## Table: effective electron mass and minimum direct gap for crystals of space group C2

Runs with HSE06 in VASP 6.6.1 give the effective electron mass and minimum direct gap of 6 crystals of space group C2 shown below. Mean atomic masses come from the chemical formulas, not from the calculations.

| crystal | electron mass (mₑ) | minimum direct gap (eV) | mean atomic mass (u) |
|---|---|---|---|
| Si3Ge3N8 | 0.39 | 4.8 | 30 |
| Li2Ga2TeS3 | 0.34 | 3.5 | 47 |
| Li2Ga2TeSe3 | 0.26 | 2.9 | 65 |
| AlGa3Ag4S8 | 0.20 | 2.5 | 58 |
| AlGa3Ag4Se8 | 0.13 | 1.6 | 81 |
| AlGa3Ag4Te8 | 0.11 | 1.3 | 106 |

Sorting by minimum direct gap gives exactly the same order as sorting by effective electron mass. At the top in minimum direct gap stands Si3Ge3N8 with 4.8 eV, at the bottom AlGa3Ag4Te8 with 1.3 eV. The minimum direct gap declines through the series AlGa3Ag4S8 2.5 eV, AlGa3Ag4Se8 1.6 eV, AlGa3Ag4Te8 1.3 eV, one group step at a time.